Density of states near the Fermi level, defect formation energy and maximum shift of a host atom across point defects in crystals that contain tungsten

Using VASP and PBE, the density of states near the Fermi level, defect formation energy and maximum shift of a host atom were calculated for 17 point defects in crystals that contain tungsten, as listed in the table below.

| crystal | crystal structure | defect | DOS within 0.4 eV of the Fermi level (states/eV per atom) | defect formation energy (eV) | max. shift of a host atom (Å) |
|---|---|---|---|---|---|
| TaW | Cmmm | Ta vacancy, cell of 31 atoms | 0.7 | 3.46 | 0.104 |
| NbWB4 | P-6m2 | B vacancy (site 5 of 6), cell of 47 atoms | 0.2 | -0.25 | 0.078 |
| W2C | Pbcn | N interstitial, cell of 25 atoms | 0.5 | 1.44 | 0.151 |
| HfWN2 | P-6 | Hf vacancy (6-fold site), cell of 35 atoms | 0.2 | 4.22 | 0.162 |
| TiWN | P3m1 | Ti vacancy, cell of 26 atoms | 0.5 | 3.16 | 0.053 |
| TaW2N3 | P-6m2 | Ta vacancy, cell of 23 atoms | 0.3 | -0.01 | 0.098 |
| W2SiGeO8 | Pmmm | Ge-on-W antisite (site 1 of 2), cell of 36 atoms | 0.2 | -0.21 | 0.147 |
| TaNb2WC2 | P3m1 | Ta vacancy, cell of 23 atoms | 0.4 | 4.83 | 0.092 |
| TiAl6W | C2/m | C interstitial, cell of 25 atoms | 0.3 | 1.28 | 0.161 |
| W2MoC3 | P-6m2 | W-on-Mo antisite, cell of 24 atoms | 0.2 | -0.03 | 0.004 |
| NbW2 | I4/mmm | Nb vacancy, cell of 26 atoms | 0.7 | 4.68 | 0.032 |
| RuWN2 | P3m1 | N vacancy (next to 1 Ru and 3 W), cell of 35 atoms | 0.6 | 0.79 | 0.172 |
| WSiGe | I4mm | Si-on-Ge antisite, cell of 27 atoms | 0.2 | -0.65 | 0.037 |
| ZrHfW4 | F-43m | Hf vacancy, cell of 23 atoms | 0.8 | 6.30 | 0.021 |
| WN | WC type | C interstitial, cell of 37 atoms | 0.5 | 2.60 | 0.680 |
| WP | WC type | P vacancy, cell of 35 atoms | 0.5 | 1.81 | 0.060 |
| Al10WMo | P312 | W-on-Al antisite (site 3 of 5), cell of 36 atoms | 0.3 | 1.14 | 0.056 |

Of all the crystals listed, the Hf vacancy in ZrHfW4 comes out with the highest defect formation energy (6.30 eV), while the Si-on-Ge antisite in WSiGe has the lowest (-0.65 eV). A higher defect formation energy tends to come with a higher density of states near the Fermi level in this table. The Hf vacancy in HfWN2 and the N vacancy in RuWN2 go against this: the Hf vacancy in HfWN2 has a defect formation energy of 4.22 eV and the N vacancy in RuWN2 one of 0.79 eV, but the density of states near the Fermi level is 0.2 states/eV per atom for the Hf vacancy in HfWN2 and 0.6 states/eV per atom for the N vacancy in RuWN2, so that of the Hf vacancy in HfWN2 is lower.